We calculated mean nearest-neighbour distance, shear modulus and longitudinal speed of sound for 11 crystals of three elements. The method was r2SCAN, and the program was the unnamed code.

```
crystal          structure  mean nearest-neighbour distance (Å)  shear modulus (GPa)  longitudinal speed of sound (km/s)
Mg7ZnSe8              Cmmm                               2.7083                 44.6                               5.356
Ti2NbPt            Heusler                               2.7422                 65.4                               5.176
Cd5PbS6               C2/m                               2.6869                 34.0                               4.394
W2PN3                   Cm                               1.7313                168.1                               6.867
Ti3Co4Rh              R-3m                               2.3917                 61.7                               6.041
NaMgF3    cubic perovskite                               2.1047                 48.3                               6.981
TaNbMo2               Cmm2                               2.7141                 79.8                               5.364
Zn3Te2Se              P3m1                               2.5482                 26.3                               4.012
Al2AsP              Pmn2_1                               2.3919                 48.3                               6.938
Zr2HfN3              P-3m1                               2.2661                161.5                               7.180
Ba3Zr2O7            I4/mmm                               2.2635                 70.5                               6.076
```

For the mean nearest-neighbour distance, W2PN3 marks the low end of the table and Ti2NbPt the high end. Where the longitudinal speed of sound is higher, the mean nearest-neighbour distance is usually smaller. The tendency does not hold for TaNbMo2 and Zn3Te2Se. TaNbMo2 has a higher longitudinal speed of sound (5.364 km/s vs. 4.012 km/s). Its mean nearest-neighbour distance is nonetheless larger (2.7141 Å vs. 2.5482 Å). Consider W2PN3 and Al2AsP. Their longitudinal speed of sound is almost equal, at 6.867 km/s and 6.938 km/s. Their mean nearest-neighbour distance is not, at 1.7313 Å and 2.3919 Å.